Maximum shift of a host atom, defect formation energy and outward shift of the neighbours across point defects in crystals that contain aluminium, as calculated

The maximum shift of a host atom, defect formation energy and outward shift of the neighbours shown for these 9 point defects in crystals that contain aluminium are calculated values, obtained with PET-OMAD-S in UPET 0.3.1.

| crystal | crystal structure | defect | max. shift of a host atom (Å) | defect formation energy (eV) | mean outward shift of neighbours (Å) |
|---|---|---|---|---|---|
| Al4PN3 | P-43m | N-on-P antisite, cell of 64 atoms | 0.272 | -3.299 | -0.27 |
| AlGaIn4As6 | Cm | In vacancy (site 3 of 4), cell of 23 atoms | 0.603 | 3.124 | -0.27 |
| ScAlCu2O4 | C2/m | Al-on-Sc antisite, cell of 32 atoms | 0.151 | 1.242 | -0.14 |
| AlSb | – | Al-on-Sb antisite, sheet, cell of 36 atoms | 0.264 | 0.789 | -0.14 |
| Ti3AlN4 | P-43m | N vacancy, cell of 31 atoms | 0.161 | 3.828 | -0.05 |
| Al2GaSb2As | Imm2 | Ga-on-As antisite, cell of 30 atoms | 0.082 | 2.038 | -0.02 |
| Al4CuRu | I422 | Ru-on-Cu antisite, cell of 24 atoms | 0.094 | -0.277 | 0.00 |
| AlAs | rock salt | Al vacancy, cell of 53 atoms | 0.052 | 1.529 | 0.04 |
| AlGa5P2N4 | P3m1 | Al-on-P antisite (next to 4 Ga), cell of 36 atoms | 0.249 | 1.896 | 0.07 |

Sorting the table by maximum shift of a host atom reveals a broad trend: crystals with a larger maximum shift of a host atom mostly have a smaller outward shift of the neighbours. The rule does not hold for every pair. The Al-on-P antisite in AlGa5P2N4 has a larger maximum shift of a host atom than the Ga-on-As antisite in Al2GaSb2As (0.249 Å against 0.082 Å), yet a larger outward shift of the neighbours (0.07 Å against -0.02 Å). The Al vacancy in AlAs has the smallest maximum shift of a host atom in the set, 0.052 Å, while that of the In vacancy in AlGaIn4As6 is the largest, at 0.603 Å. Averaged over the 3 crystals that contain gallium, the maximum shift of a host atom comes to 0.311 Å. For the others it is 0.166 Å. These are neutral defects. Their energies are calculated for atoms exchanged with the pure elements.